# Outward shift of the neighbours and defect formation energy calculated for point defects in crystals that contain potassium

The table below gives outward shift of the neighbours and defect formation energy for 8 point defects in crystals that contain potassium. All values were obtained from PBE calculations carried out in the unnamed plane-wave code.

| crystal | crystal structure | defect | mean outward shift of neighbours (Å) | defect formation energy (eV) |
|---|---|---|---|---|
| KBa3Ru2O9 | P6_3/mmc | Ru vacancy, cell of 29 atoms | 0.3 | 7.9 |
| K2RuMoO6 | P4/mmm | O vacancy (next to 2 Ru), cell of 29 atoms | 0.1 | 2.9 |
| K2GeAs2 | Ibam | K vacancy, cell of 29 atoms | 0.0 | 1.8 |
| K2TaNbO6 | P4/mmm | K vacancy, cell of 39 atoms | 0.0 | 4.0 |
| K2BaSi4 | Ima2 | Ba vacancy (16-fold site), cell of 27 atoms | 0.0 | 2.6 |
| KIn9Co2 | P6/mmm | In vacancy (10-fold site), cell of 23 atoms | 0.0 | 1.1 |
| K5Te3 | I4/m | K vacancy (15-fold site), cell of 31 atoms | 0.0 | 2.3 |
| K2MnPI | Ima2 | P-on-Mn antisite, cell of 30 atoms | −0.2 | −0.3 |

The defect formation energy ranges from −0.3 eV for the P-on-Mn antisite in K2MnPI to 7.9 eV for the Ru vacancy in KBa3Ru2O9. Crystals with a larger outward shift of the neighbours tend to have a higher defect formation energy as well, although the trend is not strict. The O vacancy in K2RuMoO6 runs against this trend. Its outward shift of the neighbours is larger than that of the K vacancy in K2TaNbO6 (0.1 Å against 0.0 Å), yet its defect formation energy is lower (2.9 eV against 4.0 eV).

Defect energies are for neutral defects, with atoms exchanged with the pure elements.